### A table of elastic constant C44 and mean nearest-neighbour distance for crystals of space group I-42d

For this exercise we took 7 crystals of space group I-42d and calculated their elastic constant C44 and mean nearest-neighbour distance with PET-MAD-S 1.6, using UPET. The results are in the table.

\begin{tabular}{lrr}
\hline
crystal & C44 (GPa) & mean nearest-neighbour distance (Å) \\
\hline
CuAsN2 & 99.28 & 1.88 \\
TiSn2N4 & 72.90 & 1.96 \\
CuSbN2 & 59.97 & 2.04 \\
NaSbN2 & 57.77 & 2.11 \\
CuBiN2 & 45.34 & 2.07 \\
YCuS2 & 10.26 & 2.41 \\
ScAgS2 & 9.80 & 2.48 \\
\hline
\end{tabular}

Looking down the mean nearest-neighbour distance column, we found the largest value for ScAgS2 (2.48 Å) and the smallest for CuAsN2 (1.88 Å). The elastic constant C44 and the mean nearest-neighbour distance tended to move in opposite directions. Crystals whose elastic constant C44 was higher mostly had a mean nearest-neighbour distance that was smaller. Not all crystals followed this. Compared with CuBiN2, NaSbN2 had a higher elastic constant C44, 57.77 GPa against 45.34 GPa, and still a larger mean nearest-neighbour distance, 2.11 Å against 2.07 Å. The mean nearest-neighbour distance increased steadily along the series CuAsN2 1.88 Å, CuSbN2 2.04 Å, CuBiN2 2.07 Å, where one element went down its group of the periodic table.